**Table of densities for crystals of space group P6_3/mmc that contain selenium**

This table holds calculated densities for 8 crystals of space group P6_3/mmc that contain selenium. The method is PBEsol, the unnamed program. The mean atomic mass needs no calculation beyond the formula.

| crystal | density (g/cm³) | mean atomic mass (u) |
|---|---|---|
| WSe2 | 10.12 | 113.93 |
| MoSe2 | 6.94 | 84.63 |
| SbSe2 | 6.27 | 93.23 |
| CdSe | 5.94 | 95.69 |
| InSe | 5.83 | 96.90 |
| Se | 5.45 | 78.97 |
| GaSe | 5.36 | 74.35 |
| CaSe | 3.19 | 59.52 |

Crystals with a higher density mostly have a higher mean atomic mass as well. Compare MoSe2 with InSe: density 6.94 g/cm³ against 5.83 g/cm³, mean atomic mass 84.63 u against 96.90 u. The density of MoSe2 is higher, and still its mean atomic mass is lower. Volume per atom explains the result: 27.6 Å³ for InSe and 20.2 Å³ for MoSe2. Since density is mean atomic mass over this volume, InSe is less dense despite its heavier atoms. The density is highest for WSe2 and lowest for CaSe, at 10.12 g/cm³ and 3.19 g/cm³.